## Computed values of work function, surface energy and mean nearest-neighbour distance for films that contain platinum

This table holds calculated work function, surface energy and mean nearest-neighbour distance for 19 films that contain platinum. I ran the calculations in GPAW at the PBE level.

```
crystal           crystal structure    film  work function (eV)  surface energy (J/m²)  mean nearest-neighbour distance (Å)
PtF4(110)                      Fdd2  10.1 Å                8.29                  0.622                                 1.92
Pt2B(10-10)                P6_3/mmc   7.6 Å                5.25                  1.152                                 2.14
PtTeSe(11-20)                  P3m1   5.9 Å                5.16                  0.670                                 2.54
Pt2Ge(10-10)                  P-62m  11.8 Å                5.00                  1.242                                 2.50
NiPtSi(110)            half-Heusler   5.9 Å                4.85                  1.402                                 2.36
Pt2SiGe(100)                 Pmn2_1   5.5 Å                4.75                  1.231                                 2.43
PtSi(001)                      Pnma  12.0 Å                4.70                  1.430                                 2.43
PtGe(010)                      Pnma   7.5 Å                4.70                  1.115                                 2.49
PdPtSi2(010)                 P2_1/m   5.3 Å                4.70                  1.341                                 2.41
NiPtSiGe(010)                P2_1/m   5.4 Å                4.68                  1.361                                 2.33
NiPtGe2(100)                 Pmn2_1   7.3 Å                4.64                  1.223                                 2.41
HfPtSi(010)                    Pnma   5.9 Å                4.52                  2.226                                 2.54
PtTe(11-20)                    R-3m   4.0 Å                4.50                  0.744                                 2.49
Ti3Pt3SiGe2(100)              I-4m2   4.2 Å                4.41                  1.619                                 2.49
ZrPtSi(010)                    Pnma   3.9 Å                4.30                  2.100                                 2.58
Al4CuPt(100)                   I422   9.2 Å                4.16                  1.278                                 2.52
YGa2Pt2(100)                 I4/mmm   6.2 Å                4.14                  1.345                                 2.62
BaPtGe(001)                   P2_13  13.7 Å                2.96                  0.839                                 2.69
Rb2PtS2(100)                   Immm   7.4 Å                2.90                  0.802                                 2.64
```

The work function and the mean nearest-neighbour distance tend to move in opposite directions, with some exceptions. One deviation concerns PtTeSe(11-20) and NiPtGe2(100): with 5.16 eV against 4.64 eV, PtTeSe(11-20) has the larger work function, yet its mean nearest-neighbour distance, 2.54 Å, is larger than the 2.41 Å of NiPtGe2(100).